# The electron affinity, ionisation energy and minimum direct gap of films with (110) faces

The following table gives the electron affinity, ionisation energy and minimum direct gap of 12 films with (110) faces. Every value in it was calculated with PBE in CP2K. For the structures I relied on a prior relaxation with PBEsol, a separate method from the one behind these numbers.

```
crystal        crystal structure                     film  electron affinity (eV)  ionisation energy (eV)  minimum direct gap (eV)
HgTe(110)            zinc blende                    6.9 Å                    3.95                    4.76                      0.8
K4NiPtH4(110)             P4/mmm                    8.5 Å                    2.15                    2.31                      0.2
GaP(110)             zinc blende                    7.7 Å                    4.19                    5.40                      1.8
ZrSiO4(110)             I4_1/amd                    7.0 Å                    3.57                    7.81                      4.3
Mg4ZnO5(110)                C2/m                    8.5 Å                    3.33                    4.94                      1.6
GaN(110)                       –  11 Å, Ga at the surface                    4.16                    5.73                      1.6
SiGeO4(110)               I4_1md                    8.6 Å                    5.42                    8.42                      3.0
K3Sb(110)                  Fm-3m                    5.9 Å                    2.03                    2.23                      0.2
SiS2(110)                  I-42d                   11.7 Å                    4.28                    6.73                      2.5
ZnS(110)             zinc blende                    9.5 Å                    3.55                    6.02                      2.5
KInS2(110)                 I-42d                    7.6 Å                    2.87                    5.01                      2.1
ScTaO4(110)               I4_1md                    4.8 Å                    3.62                    7.98                      4.4
```

Of the crystals in the table, 4 contain oxygen. Their mean minimum direct gap is 3.3 eV, against 1.5 eV for the remaining ones. Where the ionisation energy is higher, the minimum direct gap is mostly larger as well. I would point to GaN(110) and KInS2(110) as a case that goes against this. Although GaN(110) has the higher ionisation energy (5.73 eV, compared with 5.01 eV), its minimum direct gap (1.6 eV) is smaller than that of KInS2(110) (2.1 eV).